Computed density of states near the Fermi level and Fermi velocity for elemental crystals

The table below lists the density of states near the Fermi level and Fermi velocity of 8 elemental crystals, calculated with LDA in VASP 6.6.1. All structures had first been relaxed with a separate method, r2SCAN.

```
crystal  structure  DOS within 0.2 eV of the Fermi level (states/eV per atom)  mean Fermi velocity (×10⁵ m/s)
Zr             bcc                                                       1.81                           4.013
Ra             bcc                                                       1.14                           3.581
V              bcc                                                       1.82                           3.943
Mo             bcc                                                       0.64                           7.856
Pt             fcc                                                       1.84                           4.224
Zr             hcp                                                       1.06                           2.788
Ta             bcc                                                       1.39                           5.894
Ti             hcp                                                       1.24                           2.541
```

Mo has the highest Fermi velocity, 7.856 ×10⁵ m/s, and Ti the lowest, 2.541 ×10⁵ m/s. Compare the Fermi velocity and density of states near the Fermi level columns: no clear pattern links them. Averaged over the 5 crystals that have the bcc structure, the Fermi velocity is 5.057 ×10⁵ m/s. The remaining crystals average 3.184 ×10⁵ m/s.